Calculated with MACE-MPA-0 in MACE 0.3.16: density and elastic constant C13 of 9 crystals of space group P4/nmm that contain phosphorus.

```json
[
  {"crystal": "TaSiP", "density (g/cm³)": 8.905, "C13 (GPa)": 94.5},
  {"crystal": "VMnP", "density (g/cm³)": 6.432, "C13 (GPa)": 143.3},
  {"crystal": "LaFePS", "density (g/cm³)": 5.966, "C13 (GPa)": 109.8},
  {"crystal": "LaCuPS", "density (g/cm³)": 5.663, "C13 (GPa)": 79.8},
  {"crystal": "MgSnP", "density (g/cm³)": 4.214, "C13 (GPa)": 33.8},
  {"crystal": "Li2CeP2", "density (g/cm³)": 4.187, "C13 (GPa)": 33.6},
  {"crystal": "BaMgPCl", "density (g/cm³)": 3.538, "C13 (GPa)": 25.1},
  {"crystal": "NaMnP", "density (g/cm³)": 3.527, "C13 (GPa)": 24.7},
  {"crystal": "CaGeBP", "density (g/cm³)": 3.452, "C13 (GPa)": 26.6}
]
```

Crystals with a higher density mostly have a higher elastic constant C13 as well. Against the trend, TaSiP has a higher density than VMnP, 8.905 g/cm³ against 6.432 g/cm³, and an elastic constant C13 that is lower, 94.5 GPa against 143.3 GPa. Of all entries, TaSiP shows the highest density (8.905 g/cm³) and CaGeBP the lowest (3.452 g/cm³).